Results for films that contain gallium: surface energy and mean nearest-neighbour distance

For 11 films that contain gallium, the surface energy and mean nearest-neighbour distance were calculated with PET-OMat-S using UPET, and the results are given below.

| crystal | crystal structure | film | surface energy (J/m²) | mean nearest-neighbour distance (Å) |
|---|---|---|---|---|
| GaInSb2(11-20) | R3m | 8.9 Å | 0.363 | 2.732 |
| Al3GaSb4(11-20) | R3m | 10.9 Å | 0.524 | 2.682 |
| Ga4InSb2As3(010) | Imm2 | 6.4 Å | 0.480 | 2.569 |
| GaPd2(010) | Pnma | 8.2 Å | 1.316 | 2.548 |
| AlGa2As2P(010) | Imm2 | 11.9 Å | 0.565 | 2.412 |
| Al3Ga2AsP4(11-20) | R3m | 5.9 Å | 0.820 | 2.366 |
| Al2GaP3(010) | Imm2 | 11.6 Å | 0.922 | 2.359 |
| GaAlP2(010) | Pmc2_1 | 13.4 Å | 0.634 | 2.348 |
| Ga3AlN4(010) | C2/m | 7.5 Å | 2.000 | 2.018 |
| Ga3InC3(11-20) | P-6m2 | 5.2 Å | 1.326 | 1.996 |
| GaB2N3(100) | Imm2 | 4.1 Å | 1.754 | 1.560 |

Surface energy and mean nearest-neighbour distance tended to move in opposite directions: where the surface energy was higher, the mean nearest-neighbour distance was mostly smaller. GaPd2(010) was an exception when compared with GaAlP2(010). Its surface energy was higher, 1.316 J/m² against 0.634 J/m², and yet its mean nearest-neighbour distance was larger, 2.548 Å against 2.348 Å. The surface energy of GaPd2(010) (1.316 J/m²) was close to that of Ga3InC3(11-20) (1.326 J/m²). Their mean nearest-neighbour distance, however, was clearly different, at 2.548 Å and 1.996 Å.